### Sheets that contain antimony: layer spacing, mean nearest-neighbour distance and band gap

This entry collects 8 sheets that contain antimony. For each one, the layer spacing, mean nearest-neighbour distance and band gap were calculated with LDA, and the runs were done in GPAW.

| crystal | form | layer spacing (Å) | mean nearest-neighbour distance (Å) | band gap (eV) |
|---|---|---|---|---|
| SiPbSbAs | 2 layers | 8.9855 | 2.49 | 0.00 |
| GeSb2Se4 | turned 180°, Se over a deeper Se | 12.8358 | 2.74 | 0.00 |
| Sb2TeSe2 | turned 180°, Se over Se | 9.6182 | 2.87 | 0.28 |
| Ge2Sb2S5 | 2 layers | 15.1008 | 2.64 | 0.25 |
| GaSb | turned 180°, Sb over Sb | 9.3579 | 2.74 | 0.00 |
| BiSbTe3 | 2 layers | 9.9364 | 3.02 | 0.38 |
| BiSbTe2S | 2 layers | 9.5486 | 2.90 | 0.39 |
| NbSbC2 | parallel, Sb over Nb | 6.1074 | 2.07 | 0.00 |

Crystals with a larger mean nearest-neighbour distance tend to have a larger band gap as well, though the trend has exceptions. Compare GeSb2Se4 with Ge2Sb2S5. The mean nearest-neighbour distance is 2.74 Å for GeSb2Se4 and 2.64 Å for Ge2Sb2S5, so GeSb2Se4 has the larger mean nearest-neighbour distance. Even so, its band gap is smaller: 0.00 eV against 0.25 eV. The largest mean nearest-neighbour distance in the table belongs to BiSbTe3, at 3.02 Å. At the other end, NbSbC2 has the smallest mean nearest-neighbour distance, at 2.07 Å.